Computed density and mean nearest-neighbour distance of selected crystals of two elements

This table gives density and mean nearest-neighbour distance for 14 crystals of two elements. None of these values are measured. They come from PBE calculations carried out in VASP. The mean atomic mass in the table is not a result of the calculations. It follows directly from the formula.

| crystal | structure | density (g/cm³) | mean atomic mass (u) | mean nearest-neighbour distance (Å) |
|---|---|---|---|---|
| TlCl | rock salt | 5.731 | 119.91 | 3.2632 |
| Cd3Bi2 | Pn-3m | 7.169 | 151.04 | 3.0511 |
| NaAu | CsCl type | 8.390 | 109.98 | 3.0466 |
| AlSb | I-4m2 | 5.240 | 74.37 | 2.8497 |
| TiAl | I4_1/amd | 3.788 | 37.42 | 2.7271 |
| Si2Sn | P6/mmm | 4.738 | 58.29 | 2.6677 |
| HfP | NiAs type | 9.428 | 104.73 | 2.6456 |
| CaSi4 | Fmmm | 2.702 | 30.48 | 2.6115 |
| Al6Se7 | P2_1/m | 4.208 | 54.98 | 2.5476 |
| Ni3Pt2 | I4/mmm | 14.548 | 113.25 | 2.5320 |
| Ru2Si | P6_3/mmc | 9.489 | 76.74 | 2.4962 |
| Si9Sn | I-4 | 2.846 | 37.15 | 2.3905 |
| Fe5Si3 | P6_3/mcm | 6.644 | 45.44 | 2.3162 |
| CuS | P6_3/mmc | 4.596 | 47.80 | 2.2066 |

Crystals with a higher density mostly have a higher mean atomic mass as well, though this is a tendency and not a strict rule. Ru2Si and TlCl go against this trend. Ru2Si has the higher density of the two (9.489 g/cm³ against 5.731 g/cm³), yet its mean atomic mass (76.74 u) is lower than that of TlCl (119.91 u). Even though its atoms are heavier, TlCl ends up less dense than Ru2Si. The reason is that each atom in TlCl takes up more room, 34.75 Å³ compared with 13.43 Å³. Fe5Si3 and Si2Sn do not follow the tendency either. Although the density of Fe5Si3 is higher (6.644 g/cm³ versus 4.738 g/cm³), Fe5Si3 has a mean atomic mass that is lower than that of Si2Sn, 45.44 u versus 58.29 u. Si2Sn has the heavier atoms, yet it is the less dense of the two. This is because its volume per atom is larger, 20.43 Å³ compared with 11.36 Å³ for Fe5Si3, which more than offsets the higher mass. The density is highest for Ni3Pt2 (14.548 g/cm³) and lowest for CaSi4 (2.702 g/cm³).